## Surface energy and mean nearest-neighbour distance for a set of films that contain titanium

For 8 films that contain titanium I calculated the surface energy and mean nearest-neighbour distance with PET-MAD-S 1.6, running the calculations in UPET 0.3.1. The table lists the results.

```
crystal,crystal structure,film,surface energy (J/m²),mean nearest-neighbour distance (Å)
TiO2(100),P2_1/c,14.1 Å,1.33,1.86
ZrTiO4(100),I-4m2,5.9 Å,0.90,1.89
Ti4MoN5(100),C2/m,12.9 Å,2.84,2.04
HfTiN(100),Pmn2_1,7.8 Å,2.59,2.06
TiNbCN(110),P4/mmm,8.7 Å,1.35,2.10
Hf2TiC3(10-10),P-3m1,8.4 Å,4.07,2.12
Hf4TiC5(100),C2/m,13.9 Å,4.23,2.18
TiAlRu2(110),Heusler,6.4 Å,2.78,2.55
```

- Crystals with a larger mean nearest-neighbour distance mostly have a higher surface energy as well.
- Compare TiNbCN(110) with Ti4MoN5(100). With 2.10 Å against 2.04 Å, TiNbCN(110) has a larger mean nearest-neighbour distance, yet its surface energy of 1.35 J/m² is lower than the 2.84 J/m² of Ti4MoN5(100).
- TiNbCN(110) and Hf2TiC3(10-10) have nearly the same mean nearest-neighbour distance (2.10 Å and 2.12 Å), but clearly different surface energy: 1.35 J/m² against 4.07 J/m².
- Of all the crystals here, TiAlRu2(110) has the largest mean nearest-neighbour distance (2.55 Å) and TiO2(100) the smallest mean nearest-neighbour distance (1.86 Å).